For 6 elemental crystals we compute the density and volume per atom with PBEsol0 in VASP. The table gives the values.

```
crystal        density (g/cm³)  volume per atom (Å³)
Al (fcc)                   2.8                  16.2
Mg (hcp)                   1.8                  22.3
Si (diamond)               2.3                  19.9
C (diamond)                3.6                   5.5
Si (I4_1/amd)              3.2                  14.7
Ag (fcc)                  10.6                  16.9
```

The density and the volume per atom tend to run in opposite directions: where the density is higher, the volume per atom is usually smaller. Ag departs from this tendency. Its density is higher than that of Si (I4_1/amd) (10.6 g/cm³ against 3.2 g/cm³), but its volume per atom is larger (16.9 Å³ against 14.7 Å³).

Although the atoms of Ag take up more room than those of Si (I4_1/amd), Ag has the higher density. Its mean atomic mass of 107.87 u exceeds the 28.09 u of Si (I4_1/amd) enough to outweigh the larger volume, since density equals mean atomic mass over volume per atom. Among the crystals, Ag reaches the highest density with 10.6 g/cm³, while Mg shows the lowest density with 1.8 g/cm³.